### Computed band gaps of crystals that contain thallium

The table below lists the band gaps of 12 crystals that contain thallium, calculated with LDA in GPAW. All calculations used structures previously relaxed at the r2SCAN level. Unlike the other columns, the mean atomic mass came directly from the composition.

\begin{tabular}{lrrr}
\hline
crystal & structure & mean atomic mass (u) & band gap (eV) \\
\hline
TlPd6BBi & P-6 & 118 & 0.000 \\
TlAgTe & P4/nmm & 147 & 0.301 \\
TlGeI3 & R3m & 132 & 1.019 \\
VTl3Se4 & I-43m & 122 & 1.522 \\
Tl2PtCl6 & Fm-3m & 91 & 1.412 \\
TlCu2Se2 & I4/mmm & 98 & 0.000 \\
InTlTe2 & I4/mcm & 144 & 0.472 \\
TlTe & I4/mcm & 166 & 0.000 \\
Hf2TlC & P6\_3/mmc & 143 & 0.000 \\
TlBS3 & P2\_1/c & 62 & 1.466 \\
TlCuTe2 & I-42d & 131 & 0.000 \\
TlI & CsCl type & 166 & 1.549 \\
\hline
\end{tabular}

The data showed no consistent trend between the mean atomic mass and the band gap. The mean band gap was 0.193 eV among the 4 crystals that contain tellurium and 0.871 eV among the rest. The mean atomic mass of TlGeI3 (132 u) was close to that of TlCuTe2 (131 u), while the band gap differed markedly, at 1.019 eV and 0.000 eV.